The table below covers 7 crystals of three elements and gives the Poisson's ratio, shear modulus, volume per atom and formation energy of each. PET-OMat-S+D3(BJ) calculations in UPET 0.3.1 supply every value.

\begin{tabular}{lrrrrr}
\hline
crystal & structure & Poisson's ratio & shear modulus (GPa) & volume per atom (Å³) & formation energy (eV/atom) \\
\hline
Sb4Te3Se3 & C2/m & 0.2760 & 20.4 & 29.008 & -0.1998 \\
Cd4HgSe5 & Imm2 & 0.3732 & 13.6 & 28.866 & -0.4689 \\
GaIn3Se4 & Cm & 0.2726 & 15.0 & 28.102 & -0.4936 \\
In3AsP2 & Imm2 & 0.2944 & 28.9 & 26.528 & -0.1768 \\
Al5InP6 & C222 & 0.2757 & 44.0 & 21.023 & -0.5102 \\
Mo2TeSe3 & P-3m1 & 0.2452 & 32.4 & 20.858 & -0.5629 \\
AuSi2P3 & Imm2 & 0.3073 & 45.0 & 18.820 & -0.1380 \\
\hline
\end{tabular}

The table's largest volume per atom belongs to Sb4Te3Se3 (29.008 Å³), its smallest to AuSi2P3 (18.820 Å³). In most cases, a crystal whose shear modulus is higher has a smaller volume per atom. Compare Sb4Te3Se3 with Cd4HgSe5: Sb4Te3Se3 has a higher shear modulus (20.4 GPa against 13.6 GPa), and still its volume per atom is larger (29.008 Å³ against 28.866 Å³). The 4 crystals that contain selenium have a mean volume per atom of 26.709 Å³. The others average 22.124 Å³.